### Crystals of three elements, with calculated density of states near the Fermi level, volume per atom, maximum zone-centre phonon frequency without LO shift and minimum optical phonon frequency

The data cover 12 crystals of three elements. Their density of states near the Fermi level, volume per atom, maximum zone-centre phonon frequency without LO shift and minimum optical phonon frequency were computed in SIESTA 5.4.2 at the PBEsol level.

| crystal | structure | DOS within 0.2 eV of the Fermi level (states/eV per atom) | volume per atom (Å³) | max. phonon at Γ, no LO shift (cm⁻¹) | min. optical phonon at Γ (cm⁻¹) |
|---|---|---|---|---|---|
| CoSnSb2 | R3m | 0.86 | 27.459 | 258 | 26.46 |
| Ti2GaB | P6_3/mmc | 0.65 | 14.463 | 616 | 83.10 |
| KMg2Ga | F-43m | 0.55 | 25.652 | 195 | 94.73 |
| InAuSb2 | P3m1 | 0.53 | 31.426 | 181 | 20.67 |
| KZn2Ga | F-43m | 0.43 | 20.323 | 209 | 91.66 |
| Cu2SnSb | Cmmm | 0.38 | 18.601 | 162 | -61.95 |
| ZnAgSb | half-Heusler | 0.29 | 21.649 | 159 | 107.50 |
| ZnSnTe2 | R-3m | 0.29 | 27.216 | 145 | 60.35 |
| LiGa2Ni | Heusler | 0.25 | 12.489 | 419 | 164.73 |
| LiPbBi | half-Heusler | 0.24 | 32.787 | 195 | 93.27 |
| LiGa2Pd | Heusler | 0.24 | 14.304 | 374 | 132.38 |
| LiScSn | half-Heusler | 0.20 | 20.546 | 463 | 169.59 |

The largest value of the density of states near the Fermi level is 0.86 states/eV per atom, for CoSnSb2. The smallest is 0.20 states/eV per atom, for LiScSn. As a rule, a higher density of states near the Fermi level comes with a lower minimum optical phonon frequency. The trend is clear but not strict. Ti2GaB and Cu2SnSb go against this tendency. Ti2GaB has the higher density of states near the Fermi level of the two (0.65 states/eV per atom against 0.38 states/eV per atom). Yet its minimum optical phonon frequency is higher (83.10 cm⁻¹ against -61.95 cm⁻¹).

Negative entries in the phonon table denote imaginary frequencies. An imaginary frequency shows that the structure is not stable in this form.